**Values of band gaps calculated for crystals that contain chlorine**

We calculated the band gaps of 12 crystals that contain chlorine with LDA in Quantum ESPRESSO and list the results below. The crystal structures had been relaxed beforehand with r2SCAN+D3(BJ). The mean atomic mass is independent of the calculations, being determined by the formula.

```
crystal,structure,mean atomic mass (u),band gap (eV)
HgH4C3NCl2,P-1,29.6,2.44
YCl,R-3m,62.2,0.00
MgCl2,Pmma,31.7,4.07
TiBrCl3,P1,46.8,1.92
SCl,Aea2,33.8,2.40
ZnCdBr2Cl2,Cm,68.1,2.79
NbI2Cl2,Immm,83.5,0.84
YCl3,C2/m,48.8,4.32
ZrNCl,R-3m,46.9,1.71
ScCl,R-3m,40.2,0.00
NbCl3O,P-42_1m,43.1,2.76
VClO,Pmmn,34.1,0.00
```

ZnCdBr2Cl2 and NbCl3O are almost alike in band gap, at 2.79 eV and 2.76 eV, while their values of mean atomic mass, 68.1 u and 43.1 u, are well apart. Knowing the band gap of a crystal in this set says little about its mean atomic mass.